The table below lists the distance to the site's neighbours and change in volume per atom of 8 point defects in crystals that contain arsenic, all calculated with MACE-MPA-0+D3(BJ) in MACE 0.3.16.

\begin{tabular}{lrrrr}
\hline
crystal & crystal structure & defect & mean distance to neighbours (Å) & change in volume (\%) \\
\hline
Al6As3P2N & P31m & Er-doped, cell of 36 atoms & 2.2569 & 1.96 \\
Ga3In2As4P & R3m & Fe-doped, cell of 30 atoms & 2.3915 & -0.92 \\
Al7Sb3As4 & R3m & Si-doped, cell of 42 atoms & 2.4311 & -0.72 \\
InAs & zinc blende & 12.5\% Nb & 2.5290 & -1.37 \\
In5AsP2N2 & I-4m2 & 20\% Sn & 2.5569 & 0.13 \\
Al2In2Sb3As & Pmm2 & Ti-doped, cell of 32 atoms & 2.6042 & -1.02 \\
Al2AsP & Cm & 8.33\% Sn & 2.6185 & 1.03 \\
As2S3 & P2\_1/c & 2.78\% Br & 2.7512 & 0.63 \\
\hline
\end{tabular}

Comparing the distance to the site's neighbours with the change in volume per atom row by row, no consistent pattern shows up. As2S3 with 2.78% Br has the largest distance to the site's neighbours in the table at 2.7512 Å, while Er-doped Al6As3P2N has the smallest at 2.2569 Å. Despite a very similar distance to the site's neighbours, 2.6042 Å and 2.6185 Å, the change in volume per atom of Ti-doped Al2In2Sb3As (-1.02 %) is clearly different from that of Al2AsP with 8.33% Sn (1.03 %).